Maximum shift of a host atom, outward shift of the neighbours and maximum gap near the Fermi level calculated for point defects in crystals that contain aluminium

For this part of the report, 9 point defects in crystals that contain aluminium were calculated with PBEsol in VASP, and their maximum shift of a host atom, outward shift of the neighbours and maximum gap near the Fermi level are given in the table.

| crystal | crystal structure | defect | max. shift of a host atom (Å) | mean outward shift of neighbours (Å) | max. gap near the Fermi level (eV) |
|---|---|---|---|---|---|
| MgAlGaO4 | Imma | Al-on-Mg antisite, cell of 28 atoms | 0.141 | −0.13 | 3.7 |
| ScAlN2 | P3m1 | Sc-on-Al antisite, cell of 36 atoms | 0.177 | 0.13 | 3.2 |
| AlInO3 | R32 | O vacancy (next to 2 Al), cell of 39 atoms | 0.255 | 0.25 | 1.5 |
| InAlN2 | I-42d | Al-on-In antisite, cell of 32 atoms | 0.194 | −0.19 | 1.5 |
| YScAlN3 | P3m1 | Al-on-Y antisite, cell of 24 atoms | 0.398 | −0.11 | 0.6 |
| Al2SbAs | R3m | Sb-on-Al antisite (next to 3 As and 1 Sb), cell of 28 atoms | 0.340 | 0.25 | 0.6 |
| Al3InSb4 | Amm2 | In vacancy, cell of 31 atoms | 0.498 | −0.44 | 0.6 |
| Al3AsPN | Imm2 | Al-on-P antisite, cell of 30 atoms | 0.309 | 0.17 | 0.2 |
| InAlSb2 | R3m | Sb-on-Al antisite, cell of 28 atoms | 0.307 | 0.24 | 0.2 |

Of all the crystals in the table, the In vacancy in Al3InSb4 had the largest maximum shift of a host atom (0.498 Å), and the Al-on-Mg antisite in MgAlGaO4 had the smallest maximum shift of a host atom (0.141 Å). Crystals with a larger maximum shift of a host atom tended to have a smaller maximum gap near the Fermi level. The trend was broken by the Al-on-Y antisite in YScAlN3 and the Sb-on-Al antisite in InAlSb2: although the maximum shift of a host atom of the Al-on-Y antisite in YScAlN3 (0.398 Å) was larger than that of the Sb-on-Al antisite in InAlSb2 (0.307 Å), its maximum gap near the Fermi level (0.6 eV) was larger than that of the Sb-on-Al antisite in InAlSb2 (0.2 eV).